### Calculated elastic constant C12, elastic constant C44, maximum zone-centre phonon frequency without LO shift and lattice parameter a for crystals of the CsCl type

We calculated the elastic constant C12, elastic constant C44, maximum zone-centre phonon frequency without LO shift and lattice parameter a of 8 crystals of the CsCl type with MEAM, using LAMMPS. The results are listed below.

| crystal | C12 (GPa) | C44 (GPa) | max. phonon at Γ, no LO shift (cm⁻¹) | a (Å) |
|---|---|---|---|---|
| CoPt | 441.7 | 175.2 | 302 | 2.98 |
| FePd | 359.6 | 93.0 | 244 | 2.97 |
| FeCo | 195.7 | 161.3 | 287 | 2.86 |
| MnCo | 174.6 | 92.6 | 227 | 2.83 |
| AlNi | 137.2 | 122.8 | 307 | 2.88 |
| TiNi | 120.1 | 81.3 | 234 | 2.97 |
| AlCo | 110.1 | 139.3 | 301 | 2.86 |
| YMg | 35.0 | 29.1 | 159 | 3.76 |

The maximum zone-centre phonon frequency without LO shift ranges from 159 cm⁻¹ for YMg to 307 cm⁻¹ for AlNi. The elastic constant C44 and the maximum zone-centre phonon frequency without LO shift tend to rise together: a higher elastic constant C44 usually comes with a higher maximum zone-centre phonon frequency without LO shift. FeCo and AlNi run counter to this tendency. The elastic constant C44 of FeCo (161.3 GPa) exceeds that of AlNi (122.8 GPa), whereas the maximum zone-centre phonon frequency without LO shift of FeCo (287 cm⁻¹) is lower than that of AlNi (307 cm⁻¹).